PET-OMAD-S calculations in UPET give the linear thermal expansion coefficient at 300 K, volume per atom and bulk modulus of the 13 crystals that contain chromium listed here.

```
crystal,structure,linear thermal expansion at 300 K (×10⁻⁶/K),volume per atom (Å³),bulk modulus (GPa)
VCr3,Fm-3m,8.1,11.5,229.1
CrMo3,Fm-3m,5.6,14.4,255.6
Cr3Mo,Fm-3m,7.0,12.2,251.4
Cr3Sn,Pm-3n,9.0,13.2,213.2
CrW3,Fm-3m,5.5,14.7,280.3
CrW,CsCl type,6.3,13.5,273.8
CrSi2,P6_422,7.8,11.6,201.4
Cr3W,Fm-3m,6.8,12.4,262.6
Cr3Si,Pm-3n,6.7,11.1,244.4
VCr,CsCl type,8.9,11.9,209.5
CaCrO4,I4_1/amd,9.0,13.5,75.0
CrSi2,P6_222,7.8,11.6,201.5
CrMo,CsCl type,6.1,13.3,256.2
```

CrW3 has the highest bulk modulus, 280.3 GPa, and CaCrO4 the lowest, 75.0 GPa. Bulk modulus and linear thermal expansion coefficient at 300 K tend to move in opposite directions, a higher bulk modulus mostly paired with a smaller linear thermal expansion coefficient at 300 K. Against this tendency, Cr3Sn has a higher bulk modulus than CrSi2 (P6_422) (213.2 GPa against 201.4 GPa) and yet a larger linear thermal expansion coefficient at 300 K (9.0 ×10⁻⁶/K against 7.8 ×10⁻⁶/K). The bulk modulus hardly differs between CrMo3 (255.6 GPa) and Cr3Mo (251.4 GPa), while the linear thermal expansion coefficient at 300 K does (5.6 ×10⁻⁶/K against 7.0 ×10⁻⁶/K). The mean bulk modulus is 272.2 GPa among the 3 crystals that contain tungsten and 213.7 GPa among the rest.